What follows is a table of 15 crystals of space group I-4m2. The elastic constant C33 and minimum direct gap in it were calculated at the PBEsol level with GPAW 26.7.0.

| crystal | C33 (GPa) | minimum direct gap (eV) |
|---|---|---|
| SiO2 | 108.77 | 5.79 |
| SnSiO4 | 281.01 | 2.79 |
| Si2SnC3 | 310.46 | 1.63 |
| KLiZnTe2 | 39.72 | 1.59 |
| KLiCdTe2 | 38.57 | 1.35 |
| AlIn2P3 | 103.26 | 1.28 |
| MgCd2Te2S | 55.34 | 1.09 |
| Zn3Te2Se | 74.75 | 1.05 |
| Al2InSbP2 | 98.83 | 0.91 |
| AlIn2AsP2 | 96.33 | 0.87 |
| Al2BAsP2 | 184.28 | 0.68 |
| KLiHgTe2 | 38.13 | 0.58 |
| AlIn2As3 | 86.83 | 0.29 |
| In2BP3 | 156.28 | 0.28 |
| Al2BSbAs2 | 137.88 | 0.25 |

If you sort by elastic constant C33, Si2SnC3 comes out on top with 310.46 GPa and KLiHgTe2 at the bottom with 38.13 GPa. Minimum direct gap and elastic constant C33 don't seem to be connected in any obvious way here. The elastic constant C33 drops step by step along KLiZnTe2 39.72 GPa, KLiCdTe2 38.57 GPa, KLiHgTe2 38.13 GPa, where only one element changes down a single group.